Crystals that contain indium: computed mean nearest-neighbour distance, formation energy and density

Listed below are the mean nearest-neighbour distance, formation energy and density of 11 crystals that contain indium. The values were calculated with VASP 6.6.1 at the MS-B86bl level. The values of the mean atomic mass are derived from the composition alone and are not results of the calculations.

| crystal | structure | mean nearest-neighbour distance (Å) | formation energy (eV/atom) | density (g/cm³) | mean atomic mass (u) |
|---|---|---|---|---|---|
| In4Bi3Sb | I4mm | 3.08 | 0.0005 | 8.420 | 151 |
| InSe | rock salt | 2.94 | −0.3535 | 6.324 | 97 |
| InAs | NiAs type | 2.86 | 0.0044 | 6.723 | 95 |
| InAs | rock salt | 2.85 | −0.0432 | 6.816 | 95 |
| AlInSe2 | P4/mmm | 2.84 | −0.2907 | 5.400 | 75 |
| Li2InSbSe4 | I-4m2 | 2.79 | −0.6758 | 5.189 | 71 |
| InAs | wurtzite | 2.66 | −0.2328 | 5.419 | 95 |
| AlInSe2 | Pmmm | 2.64 | −0.4370 | 5.118 | 75 |
| AlInSe2 | Pmmn | 2.62 | −0.5158 | 4.902 | 75 |
| Ga3In4BSb8 | P3m1 | 2.60 | 0.0341 | 5.568 | 103 |
| AlIn3As3N | P3m1 | 2.42 | −0.0470 | 5.263 | 76 |

With 0.0341 eV/atom, the formation energy of Ga3In4BSb8 is the highest in the set. The lowest formation energy, −0.6758 eV/atom, is calculated for Li2InSbSe4. As a general tendency, crystals whose mean atomic mass is higher also have a higher formation energy.

An exception is provided by InSe and AlIn3As3N: InSe has the higher mean atomic mass (97 u against 76 u), yet its formation energy is lower (−0.3535 eV/atom against −0.0470 eV/atom). Similar mean atomic masses are obtained for AlInSe2 (Pmmn) and AlIn3As3N (75 u against 76 u), whereas their formation energies are clearly distinct (−0.5158 eV/atom against −0.0470 eV/atom).